Computed density, mean nearest-neighbour distance and formation energy for crystals of space group Pnma that contain oxygen

Calculated values, MACE-MPA-0 in MACE: density, mean nearest-neighbour distance and formation energy for 9 crystals of space group Pnma that contain oxygen, one row per crystal. The mean atomic mass is fixed by the formula, so it is not part of the calculated results.

```
crystal,density (g/cm³),mean nearest-neighbour distance (Å),formation energy (eV/atom),mean atomic mass (u)
LuYO3,7.6,2.199,-3.717,62
Ag3PO4,5.9,1.853,-1.205,52
GaPbBO4,6.4,1.676,-2.068,50
GdScO3,6.5,2.139,-3.664,50
LaTiO3,6.2,2.114,-3.382,47
ZnTeO4,5.0,1.880,-1.140,43
ZnSeO4,4.3,1.730,-1.065,35
CdCO3,4.6,1.503,-1.497,34
ZnSO4,3.7,1.572,-1.579,27
```

- I see a tendency for the density to be higher where the mean nearest-neighbour distance is larger.
- ZnTeO4 and GaPbBO4 do not fit the trend: mean nearest-neighbour distance 1.880 Å against 1.676 Å, yet density 5.0 g/cm³ against 6.4 g/cm³, so the density of ZnTeO4 is lower.
- The mean nearest-neighbour distance of LuYO3, 2.199 Å, is the largest mean nearest-neighbour distance here, while that of CdCO3, 1.503 Å, is the smallest mean nearest-neighbour distance.